Table of mean nearest-neighbour distance, surface energy and work function for films with (110) faces

Each row is one of 6 films with (110) faces. The columns give the mean nearest-neighbour distance, surface energy and work function. These are calculated values (PBEsol, SIESTA).

```
crystal        crystal structure    film  mean nearest-neighbour distance (Å)  surface energy (J/m²)  work function (eV)
TiMoN(110)                I4_1md   5.9 Å                                1.973                    3.1                 3.1
TiVCN(110)                P4/mmm   4.1 Å                                2.004                    1.8                 3.2
Zn3Ni2Cu(110)             P4/mmm   5.7 Å                                2.429                    2.2                 4.2
TaAlNiRu(110)               P4mm   6.3 Å                                2.535                    2.3                 4.4
Li2InNi(110)               F-43m  10.8 Å                                2.582                    1.1                 3.6
MgPd(110)              CsCl type   4.5 Å                                2.684                    1.3                 3.6
```

Of all crystals in the table, TiMoN(110) has the highest surface energy (3.1 J/m²). Li2InNi(110) has the lowest surface energy (1.1 J/m²). As a rule, a higher surface energy comes with a smaller mean nearest-neighbour distance. There may be exceptions. The trend is not strict. For TaAlNiRu(110) the surface energy is 2.3 J/m², for TiVCN(110) it is 1.8 J/m². So TaAlNiRu(110) has the higher surface energy. But the mean nearest-neighbour distance of TaAlNiRu(110) (2.535 Å) is larger than that of TiVCN(110) (2.004 Å).